# Crystals of space group Cm: Young's modulus, maximum zone-centre phonon frequency without LO shift, formation energy and bulk modulus

The Young's modulus, maximum zone-centre phonon frequency without LO shift, formation energy and bulk modulus of 12 crystals of space group Cm are shown below. They were computed with MACE at the MACE-MPA-0 level.

```json
[
  {"crystal": "Ga5AsP2N2", "Young's modulus (GPa)": 89.4, "max. phonon at Γ, no LO shift (cm⁻¹)": 419.9, "formation energy (eV/atom)": -0.246, "bulk modulus (GPa)": 68.48},
  {"crystal": "Ir8Si7Ge", "Young's modulus (GPa)": 233.4, "max. phonon at Γ, no LO shift (cm⁻¹)": 436.0, "formation energy (eV/atom)": -0.656, "bulk modulus (GPa)": 192.83},
  {"crystal": "Li2TaNbO6", "Young's modulus (GPa)": 83.6, "max. phonon at Γ, no LO shift (cm⁻¹)": 879.8, "formation energy (eV/atom)": -2.674, "bulk modulus (GPa)": 136.31},
  {"crystal": "Cd6TeSe5", "Young's modulus (GPa)": 35.6, "max. phonon at Γ, no LO shift (cm⁻¹)": 180.9, "formation energy (eV/atom)": -0.608, "bulk modulus (GPa)": 38.26},
  {"crystal": "Ba3HfTi2O9", "Young's modulus (GPa)": 128.4, "max. phonon at Γ, no LO shift (cm⁻¹)": 759.8, "formation energy (eV/atom)": -3.321, "bulk modulus (GPa)": 104.17},
  {"crystal": "TaSi5SnC5", "Young's modulus (GPa)": 165.9, "max. phonon at Γ, no LO shift (cm⁻¹)": 744.4, "formation energy (eV/atom)": 0.137, "bulk modulus (GPa)": 158.41},
  {"crystal": "Y2ZrSiO7", "Young's modulus (GPa)": 100.3, "max. phonon at Γ, no LO shift (cm⁻¹)": 891.4, "formation energy (eV/atom)": -3.452, "bulk modulus (GPa)": 101.32},
  {"crystal": "Hf2Al3Cu", "Young's modulus (GPa)": 160.7, "max. phonon at Γ, no LO shift (cm⁻¹)": 398.2, "formation energy (eV/atom)": -0.400, "bulk modulus (GPa)": 121.40},
  {"crystal": "Sc4HfSi2GeO14", "Young's modulus (GPa)": 125.1, "max. phonon at Γ, no LO shift (cm⁻¹)": 994.9, "formation energy (eV/atom)": -3.229, "bulk modulus (GPa)": 125.44},
  {"crystal": "BeCu3O4", "Young's modulus (GPa)": 96.8, "max. phonon at Γ, no LO shift (cm⁻¹)": 634.0, "formation energy (eV/atom)": -1.069, "bulk modulus (GPa)": 139.69},
  {"crystal": "W5Si6Ge4", "Young's modulus (GPa)": 413.6, "max. phonon at Γ, no LO shift (cm⁻¹)": 371.1, "formation energy (eV/atom)": -0.181, "bulk modulus (GPa)": 248.84},
  {"crystal": "Al5Cu3Rh2", "Young's modulus (GPa)": 159.0, "max. phonon at Γ, no LO shift (cm⁻¹)": 372.2, "formation energy (eV/atom)": -0.521, "bulk modulus (GPa)": 130.21}
]
```

The formation energy ranges from -3.452 eV/atom for Y2ZrSiO7 to 0.137 eV/atom for TaSi5SnC5. Crystals with a higher formation energy mostly have a lower maximum zone-centre phonon frequency without LO shift. Compare TaSi5SnC5 and Cd6TeSe5. The formation energy is 0.137 eV/atom for TaSi5SnC5 and -0.608 eV/atom for Cd6TeSe5. The maximum zone-centre phonon frequency without LO shift is 744.4 cm⁻¹ for TaSi5SnC5 and 180.9 cm⁻¹ for Cd6TeSe5. So TaSi5SnC5 has the higher formation energy but the higher maximum zone-centre phonon frequency without LO shift. The table holds 5 crystals that contain oxygen. The mean formation energy is -2.749 eV/atom for these and -0.354 eV/atom for the rest.